## Results for crystals that contain silicon: formation energy, density and volume per atom

The table lists formation energy, density and volume per atom for 11 crystals that contain silicon, calculated with r2SCAN in the unnamed plane-wave code. The mean atomic mass is taken from the formula rather than computed.

```
crystal,structure,formation energy (eV/atom),mean atomic mass (u),density (g/cm³),volume per atom (Å³)
SiGeSn2O8,P2,-2.050,39,6.44,10.02
SiSn3O8,P2,-2.032,43,6.61,10.72
Co2Ni2SiGe3,P1,-0.247,60,7.86,12.71
HfTi3Si3Ge,Pm,-0.763,60,6.37,15.61
TiPd3Si8,Pm-3m,-0.083,49,4.98,16.45
HfTa2Nb2Si5,R3m,-0.236,87,8.29,17.35
Si7Sn,R3,0.230,39,3.31,19.75
Ga4SiGeS2,I-4,-0.368,55,4.23,21.79
ZrSiO4,P-3m1,-3.024,31,2.26,22.41
SrSi2,P4_132,-0.428,48,3.42,23.30
SiGe2Sn,I2_12_12_1,0.065,73,4.88,24.85
```

Values of density run from 2.26 g/cm³ (ZrSiO4) up to 8.29 g/cm³ (HfTa2Nb2Si5). Where the density is higher, the volume per atom is usually smaller. Compared with SiGeSn2O8, HfTa2Nb2Si5 has a higher density (8.29 g/cm³, 6.44 g/cm³) and still a larger volume per atom (17.35 Å³, 10.02 Å³). HfTa2Nb2Si5 has the larger volume per atom, yet it is denser than SiGeSn2O8. This is because its atoms are heavier on average (87 u against 39 u).